On the minimum direct gaps of crystals of two elements

We consider here 8 crystals of two elements, whose minimum direct gaps were computed with HSE06 in Quantum ESPRESSO and are listed in the table that follows. The calculations start from structures that had been relaxed with LDA. The mean atomic mass is not a result of the calculations but follows directly from the chemical formula.

| crystal | mean atomic mass (u) | minimum direct gap (eV) |
|---|---|---|
| SiO2 (Fd-3m) | 20.0 | 7.10 |
| Na2S (antifluorite) | 26.0 | 3.68 |
| Li2S (antifluorite) | 15.3 | 5.71 |
| K2S (antifluorite) | 36.8 | 3.78 |
| CsAu (CsCl type) | 164.9 | 1.27 |
| AlN (wurtzite) | 20.5 | 5.75 |
| AlP (zinc blende) | 29.0 | 4.34 |
| BP (zinc blende) | 20.9 | 4.41 |

Taken as a whole, the table shows the minimum direct gap decreasing as the mean atomic mass increases, albeit not in every case. Compare SiO2 with Li2S. With 20.0 u against 15.3 u, SiO2 has a higher mean atomic mass, yet its minimum direct gap of 7.10 eV is larger than the 5.71 eV of Li2S. No monotonic trend in minimum direct gap is seen in the series Li2S 5.71 eV, Na2S 3.68 eV, K2S 3.78 eV, although only one element changes, moving down its group.